Calculated band gaps, crystals of space group Pmm2 that contain oxygen

The following table holds band gaps of 8 crystals of space group Pmm2 that contain oxygen, as computed with rev-vdW-DF2 in Quantum ESPRESSO. The mean atomic mass is not a calculated result. It follows directly from the formula.

| crystal | band gap (eV) | mean atomic mass (u) |
|---|---|---|
| Sr2TaBiO6 | 1.8 | 66.1 |
| SnPb3O4 | 0.9 | 100.5 |
| Ni2SI2O | 0.0 | 69.9 |
| Ba2TaBiO6 | 1.9 | 76.1 |
| Ca2TaBiO6 | 1.5 | 56.6 |
| TaSn2SbO6 | 0.9 | 63.6 |
| Re3WO12 | 0.0 | 58.4 |
| TiNbPb2O6 | 0.0 | 65.1 |

- Down one group of the periodic table the band gap increases step by step: Ca2TaBiO6 1.5 eV, Sr2TaBiO6 1.8 eV, Ba2TaBiO6 1.9 eV.
- We find no clear link between the band gap and the mean atomic mass for these crystals.
- We split the table: 3 crystals contain bismuth and average 1.7 eV for the band gap, the remaining ones 0.4 eV.